## Films with (010) faces: electron affinity, minimum direct gap and mean nearest-neighbour distance

The following table gives electron affinity, minimum direct gap and mean nearest-neighbour distance for each of 9 films with (010) faces, as calculated at the PBEsol level in GPAW 26.7.0.

| crystal | crystal structure | film | electron affinity (eV) | minimum direct gap (eV) | mean nearest-neighbour distance (Å) |
|---|---|---|---|---|---|
| Cd3Te2Se(010) | Imm2 | 20.2 Å | 4.407 | 0.897 | 2.68 |
| CdAs(010) | – | 8 Å, As at the surface | 3.966 | 0.733 | 2.55 |
| GaInAs2(010) | Cm | 8.3 Å | 3.962 | 1.021 | 2.50 |
| Cd2BiAs(010) | – | 8 Å, Bi at the surface | 3.861 | 0.372 | 2.70 |
| Ga3SbAs2(010) | Cc | 3.6 Å | 3.670 | 1.759 | 2.46 |
| LiC(010) | Immm | 4.8 Å | 2.576 | 3.440 | 1.68 |
| RbBSe3(010) | P2_1/c | 12.3 Å | 2.137 | 1.787 | 2.32 |
| PbF2(010) | Pnma | 9.6 Å | 1.963 | 4.182 | 2.36 |
| CaF2(010) | Pnma | 5.3 Å | 1.548 | 6.901 | 2.20 |

The mean nearest-neighbour distance ranges from 1.68 Å for LiC(010) to 2.70 Å for Cd2BiAs(010). The mean nearest-neighbour distance and the minimum direct gap tend to move in opposite directions: a larger mean nearest-neighbour distance usually comes with a smaller minimum direct gap. An exception is found in Cd3Te2Se(010) and CdAs(010). The mean nearest-neighbour distance is 2.68 Å for Cd3Te2Se(010) and 2.55 Å for CdAs(010), so Cd3Te2Se(010) has the larger mean nearest-neighbour distance, while its minimum direct gap, 0.897 eV, is larger than that of CdAs(010), 0.733 eV.